The table below lists the electron affinity, minimum direct gap and ionisation energy of 6 films with (11-20) faces that contain phosphorus, all calculated with PBE+D3(BJ) in CP2K. Before any of these values were calculated, the structures were relaxed using PBE.

| crystal | crystal structure | film | electron affinity (eV) | minimum direct gap (eV) | ionisation energy (eV) |
|---|---|---|---|---|---|
| Al2AsP(11-20) | R3m | 9.9 Å | 4.69 | 1.3 | 5.602 |
| In2AsP(11-20) | R3m | 4.3 Å | 3.57 | 1.7 | 5.276 |
| Al3B3PN5(11-20) | – | 9 Å, P at the surface | 3.59 | 1.9 | 5.299 |
| GaIn4P5(11-20) | R3m | 4.2 Å | 3.73 | 2.0 | 5.636 |
| Al3As2P(11-20) | P3m1 | 4.0 Å | 3.84 | 2.2 | 5.940 |
| Al4GaP5(11-20) | R3m | 3.9 Å | 3.84 | 2.3 | 6.068 |

As a loose trend, the minimum direct gap is larger in those crystals whose ionisation energy is higher. One pair that breaks the pattern is Al2AsP(11-20) and In2AsP(11-20). Although Al2AsP(11-20) has a higher ionisation energy (5.602 eV, compared with 5.276 eV for In2AsP(11-20)), its minimum direct gap is smaller (1.3 eV, compared with 1.7 eV). Al4GaP5(11-20) has the highest ionisation energy in the table, 6.068 eV, and In2AsP(11-20) the lowest ionisation energy, 5.276 eV.